## Results for crystals of four elements: shear modulus and elastic constant C44

For 6 crystals of four elements, the shear modulus and elastic constant C44 were calculated with PBE+D3(BJ)-ATM using the unnamed plane-wave code, and the results are given below.

| crystal | shear modulus (GPa) | C44 (GPa) |
|---|---|---|
| AlGaIn2Se6 (P-6m2) | 19 | 29 |
| ZrTiSe2S2 (P3m1) | 26 | 14 |
| AlGaIn2S6 (P-6m2) | 30 | 40 |
| AlGaIn2O6 (P-6m2) | 81 | 100 |
| Ba2ZrSnO6 (P4/mmm) | 93 | 88 |
| Ba2ZrHfO6 (P4/mmm) | 99 | 88 |

In general, a higher shear modulus goes with a higher elastic constant C44 in this table, although the relation does not hold for every pair. An exception to this tendency is Ba2ZrHfO6: its shear modulus is higher than that of AlGaIn2O6 (99 GPa against 81 GPa), yet its elastic constant C44 is lower (88 GPa against 100 GPa). The series AlGaIn2O6 100 GPa, AlGaIn2S6 40 GPa, AlGaIn2Se6 29 GPa differs only in one element, taken from successive periods of the same group. The elastic constant C44 becomes smaller at every step. The elastic constant C44 ranges from 14 GPa for ZrTiSe2S2 to 100 GPa for AlGaIn2O6. The 3 crystals that contain oxygen have a mean elastic constant C44 of 92 GPa, the remaining ones a mean of 28 GPa.